This brief covers 12 point defects in crystals that contain zinc. Their defect formation energy, maximum atomic spin moment and gap between filled and empty levels were calculated with r2SCAN, run in GPAW 26.7.0.

```
crystal,crystal structure,defect,defect formation energy (eV),max. spin moment of an atom (μB),gap between filled and empty levels (eV)
MgZn3O4,Pmm2,"Zn vacancy (site 2 of 2), cell of 31 atoms",6.26,0.2,0.0
Mg2ZnCdO4,Pm,"Mg vacancy (site 2 of 2), cell of 31 atoms",9.10,0.3,0.0
Mg5ZnO6,P31m,"Mg vacancy (site 2 of 2), cell of 35 atoms",9.06,0.2,0.0
Zn2SnO4,spinel,"Sn vacancy, cell of 27 atoms",9.35,0.5,0.0
Mg2ZnO3,P-3m1,"H interstitial, cell of 25 atoms",3.62,0.2,0.0
ZnCdO2,P3m1,"Cd vacancy, cell of 35 atoms",5.20,0.2,0.0
ZnCd5O6,P-3m1,"Cd vacancy (site 1 of 3), cell of 35 atoms",4.61,0.1,0.0
MgZn5Te3S3,P3m1,"Zn-on-Te antisite (site 3 of 3), cell of 36 atoms",3.69,0.3,0.0
Zn2Ni3O8,P6_3mc,"Zn interstitial, cell of 27 atoms",-2.20,0.9,0.2
Zn4Si3GeN8,P1,"N vacancy (site 2 of 8), cell of 31 atoms",4.30,0.2,0.7
MgZnO2,R-3m,"F interstitial, cell of 29 atoms",1.76,0.3,1.9
ZnCr2O4,I4_1/amd,"O interstitial, cell of 29 atoms",2.45,2.7,2.2
```

The highest defect formation energy belongs to the Sn vacancy in Zn2SnO4 and the lowest defect formation energy to the Zn interstitial in Zn2Ni3O8. On the whole, the gap between filled and empty levels falls as the defect formation energy rises. For the N vacancy in Zn4Si3GeN8 and the H interstitial in Mg2ZnO3 the order is different: the N vacancy in Zn4Si3GeN8 has the higher defect formation energy (4.30 eV versus 3.62 eV), while its gap between filled and empty levels (0.7 eV) is larger than that of the H interstitial in Mg2ZnO3 (0.0 eV). The defects are neutral, and their energies are for atoms exchanged with the pure elements.